Density and effective electron mass for crystals that contain oxygen

Listed: density and effective electron mass of 13 crystals that contain oxygen. All values were calculated with r2SCAN in the unnamed code.

\begin{tabular}{lrr}
\hline
crystal & density (g/cm³) & electron mass (mₑ) \\
\hline
Sc2Al4GaInO12 (P-1) & 4.58 & 0.40 \\
Pb3O4 (P4\_2/mbc) & 8.67 & 0.39 \\
SiGe2SnO8 (Immm) & 6.03 & 0.29 \\
LiBiO2 (R-3m) & 7.66 & 0.41 \\
BaAlGaO4 (P6\_3) & 4.59 & 0.43 \\
Y2Zr2O7 (Fd-3m) & 5.43 & 0.75 \\
Mg2AlInP2O10 (P2\_1) & 3.24 & 0.56 \\
GaInAg2O4 (C2/m) & 7.23 & 0.32 \\
Ba2SbPO6 (Fm-3m) & 6.59 & 0.39 \\
PaYO4 (I4\_1/amd) & 8.26 & 2.10 \\
TaAgO3 (R-3c) & 9.23 & 0.47 \\
Na2La2Si3O10 (I4/mmm) & 5.16 & 1.24 \\
BaSrZr2O6 (Pmm2) & 5.74 & 0.53 \\
\hline
\end{tabular}

The density does not follow the effective electron mass in any clear way here. The highest density in the table is found for TaAgO3 (9.23 g/cm³), the lowest for Mg2AlInP2O10 (3.24 g/cm³). Averaged over the 3 crystals that contain aluminium, the density is 4.14 g/cm³. Over the remaining crystals it is 7.00 g/cm³.